For 17 crystals that contain cobalt, the table gives the degree of spin polarisation near the Fermi level and Fermi velocity as calculated with r2SCAN in GPAW. The geometries come from an earlier relaxation with PBEsol. Mean atomic masses are obtained from the formulas, independently of any calculation.

<table>
<tr><th>crystal</th><th>structure</th><th>degree of spin polarisation (%)</th><th>mean atomic mass (u)</th><th>mean Fermi velocity (×10⁵ m/s)</th></tr>
<tr><td>CoRu</td><td>P4/nmm</td><td>27</td><td>80</td><td>3.9</td></tr>
<tr><td>MnCoRu2</td><td>P3m1</td><td>12</td><td>79</td><td>3.6</td></tr>
<tr><td>Co3Pd</td><td>P-6m2</td><td>66</td><td>71</td><td>3.6</td></tr>
<tr><td>FeCo2Pd</td><td>P4/mmm</td><td>64</td><td>70</td><td>4.3</td></tr>
<tr><td>Co3Rh</td><td>P-6m2</td><td>59</td><td>70</td><td>3.9</td></tr>
<tr><td>Co2NiRu</td><td>P3m1</td><td>27</td><td>69</td><td>2.9</td></tr>
<tr><td>Fe2CoPd</td><td>I4/mmm</td><td>70</td><td>69</td><td>3.6</td></tr>
<tr><td>Fe2CoPd</td><td>P4/mmm</td><td>67</td><td>69</td><td>4.1</td></tr>
<tr><td>CoRuSi</td><td>half-Heusler</td><td>6</td><td>63</td><td>4.7</td></tr>
<tr><td>ZnCo</td><td>WC type</td><td>63</td><td>62</td><td>4.2</td></tr>
<tr><td>MnCoNi2</td><td>P3m1</td><td>43</td><td>58</td><td>3.0</td></tr>
<tr><td>Ti2CoCu</td><td>P4mm</td><td>34</td><td>55</td><td>2.5</td></tr>
<tr><td>Co2BrN</td><td>P3m1</td><td>64</td><td>53</td><td>2.0</td></tr>
<tr><td>MnCo2Si</td><td>Heusler</td><td>100</td><td>50</td><td>5.8</td></tr>
<tr><td>MnAlCo2</td><td>Heusler</td><td>46</td><td>50</td><td>1.8</td></tr>
<tr><td>CoNiSi</td><td>half-Heusler</td><td>65</td><td>49</td><td>2.5</td></tr>
<tr><td>AlCo</td><td>P3m1</td><td>57</td><td>43</td><td>2.7</td></tr>
</table>

No clear connection between the degree of spin polarisation near the Fermi level and the mean atomic mass can be seen here. With degree of spin polarisation near the Fermi level values of 66 % and 65 %, Co3Pd and CoNiSi are nearly alike in this respect, yet their mean atomic mass is 71 u and 49 u, respectively. The degree of spin polarisation near the Fermi level ranges from 6 % for CoRuSi to 100 % for MnCo2Si.